**Computed mean nearest-neighbour distance and work function, films with (10-10) faces that contain silicon**

For 11 films with (10-10) faces that contain silicon I calculated the mean nearest-neighbour distance and work function with PBE, using the unnamed code. The results are in the table.

| crystal | crystal structure | film | mean nearest-neighbour distance (Å) | work function (eV) |
|---|---|---|---|---|
| Zr3VRu3Si2(10-10) | P-62m | 5.7 Å | 2.59 | 3.63 |
| NbReSi(10-10) | P-62m | 17.9 Å | 2.53 | 4.44 |
| TiReSi(10-10) | P-62m | 13.8 Å | 2.50 | 4.50 |
| PdPtSi(10-10) | P-62m | 11.2 Å | 2.43 | 4.83 |
| Ni3W2Si(10-10) | P6_3/mmc | 8.2 Å | 2.42 | 4.73 |
| TiCoSi(10-10) | P-62m | 5.2 Å | 2.41 | 3.73 |
| NiPdSi(10-10) | P-62m | 16.0 Å | 2.36 | 4.70 |
| Co2NiSi6(10-10) | P-3m1 | 9.9 Å | 2.29 | 4.94 |
| Ta3Nb3Si2C4(10-10) | – | 8 Å, Si at the surface | 2.28 | 4.95 |
| SiGe2Pb3C6(10-10) | P31m | 10.4 Å | 2.00 | 4.73 |
| SiSnC2(10-10) | P6_3mc | 14.5 Å | 1.94 | 4.98 |

Sorting by work function roughly reverses the order by mean nearest-neighbour distance, since larger work functions tend to come with smaller mean nearest-neighbour distances. One pair that does not fit is PdPtSi(10-10) (work function 4.83 eV, mean nearest-neighbour distance 2.43 Å) and NiPdSi(10-10) (work function 4.70 eV, mean nearest-neighbour distance 2.36 Å). The work function of PdPtSi(10-10) is larger, and still its mean nearest-neighbour distance is larger.

TiReSi(10-10) and TiCoSi(10-10) also go against the trend: TiReSi(10-10) has the larger work function (4.50 eV against 3.73 eV), yet its mean nearest-neighbour distance is larger, 2.50 Å against 2.41 Å for TiCoSi(10-10). I split the table: the 3 crystals that contain carbon average 4.89 eV in work function, the remaining ones 4.44 eV.